Calculated with PET-OMat-S in UPET: lattice parameter a and density of 9 crystals with the rock-salt structure. Unlike the other columns, the mean atomic mass needs no calculation. The formula fixes it.

```
crystal	a (Å)	mean atomic mass (u)	density (g/cm³)
BiSb	6.403	165.4	8.368
SmS	5.664	91.2	6.668
ScTe	5.897	86.3	5.590
ZrN	4.596	52.6	7.200
AgCl	5.603	71.7	5.412
SnBi	6.355	163.8	8.481
LaAs	6.195	106.9	5.973
SnAs	5.797	96.8	6.604
SnSb	6.179	120.2	6.769
```

- Sorting by mean atomic mass brings out a trend. A higher mean atomic mass generally means a larger lattice parameter a.
- SmS and ScTe go against this. SmS has the higher mean atomic mass (91.2 u against 86.3 u), yet its lattice parameter a is smaller: 5.664 Å against 5.897 Å.
- SnAs 5.797 Å, SnSb 6.179 Å, SnBi 6.355 Å. Down the group, the lattice parameter a rises at each step.